# Crystals of space group Pm: densities

Here are 17 crystals of space group Pm with their densities. The values come from PBEsol calculations run in CP2K. Mean atomic mass is listed for reference. It follows from the formula.

```
crystal       mean atomic mass (u)  density (g/cm³)
Al2Ga2PN3                     33.3             4.24
Lu3YO6                        71.0             9.27
SiPb2N4                       71.2             8.01
Pd4Si3Ge                      72.8             8.00
Co2Pt2SiGe3                   94.3            10.91
ZnSnO2                        54.0             5.68
La2LuYO6                      63.8             7.28
Pb2TeSeO6                     71.7             7.14
Cd2Pb2TeSe2S                 119.6             7.37
Ni6PdIrSi8                    54.7             7.21
NiPtSi2                       77.5             9.54
Al4NiCuRhRu                   54.3             6.97
PtIrSi2                      110.9            12.64
CrCoNi2B4                     33.9             7.16
Pd2Pt6Si7Ge                  103.3            11.35
CoPdPt2Si4                    83.5             9.91
CoNi3Si2Ge2                   54.6             7.18
```

The highest density belongs to PtIrSi2 (12.64 g/cm³), the lowest to Al2Ga2PN3 (4.24 g/cm³). Density and mean atomic mass tend to move together here. The crystals with a higher density mostly show a higher mean atomic mass. This does not hold for NiPtSi2 and Cd2Pb2TeSe2S, though: the density of NiPtSi2 is higher (9.54 g/cm³ compared with 7.37 g/cm³), yet its mean atomic mass is lower than that of Cd2Pb2TeSe2S (77.5 u compared with 119.6 u). Why is Cd2Pb2TeSe2S less dense than NiPtSi2 when its atoms are heavier? They take up more room, 26.946 Å³ per atom compared with 13.491 Å³. Since density is the mean atomic mass divided by the volume per atom, that is enough to explain it. The same thing happens with La2LuYO6 and Pb2TeSeO6. With 7.28 g/cm³, La2LuYO6 has the higher density (against 7.14 g/cm³ for Pb2TeSeO6), but its mean atomic mass is lower: 63.8 u against 71.7 u. The density hardly differs between Pb2TeSeO6 (7.14 g/cm³) and CrCoNi2B4 (7.16 g/cm³), yet the mean atomic mass does: 71.7 u against 33.9 u. Splitting the table: 5 crystals contain platinum, and their mean density is 10.87 g/cm³, against 7.13 g/cm³ for the remaining ones.